# Films that contain copper: electron affinity and mean nearest-neighbour distance

This screening covers 10 films that contain copper. For each crystal, the electron affinity and mean nearest-neighbour distance were computed at the r2SCAN level using VASP.

| crystal | crystal structure | film | electron affinity (eV) | mean nearest-neighbour distance (Å) |
|---|---|---|---|---|
| TlCuSe2(110) | I-42d | 6.2 Å | 4.763 | 2.4099 |
| GaCuSe2(110) | I-42d | 5.9 Å | 4.613 | 2.3618 |
| GaCuTe2(110) | I-42d | 6.4 Å | 4.566 | 2.5464 |
| Cu2O(111) | Pn-3m | 7.2 Å | 4.130 | 1.8385 |
| InCd2CuS4(100) | I-42m | 11.3 Å | 4.018 | 2.3886 |
| CuAgS(010) | Pnma | 7.9 Å | 3.765 | 2.2679 |
| LuZnCuAs2(11-20) | P3m1 | 8.1 Å | 3.431 | 2.4980 |
| NaCuSe(100) | P4/nmm | 8.1 Å | 2.822 | 2.5418 |
| LaCuSO(100) | P4/nmm | 3.9 Å | 2.688 | 2.2797 |
| LaCuO2(11-20) | R-3m | 5.8 Å | 1.381 | 1.9211 |

The data give no sign of a systematic connection between electron affinity and mean nearest-neighbour distance. Of all crystals listed, TlCuSe2(110) has the largest electron affinity (4.763 eV). LaCuO2(11-20) has the smallest electron affinity (1.381 eV). 3 crystals in the table contain oxygen. Their mean electron affinity is 2.733 eV. The remaining crystals average 3.997 eV.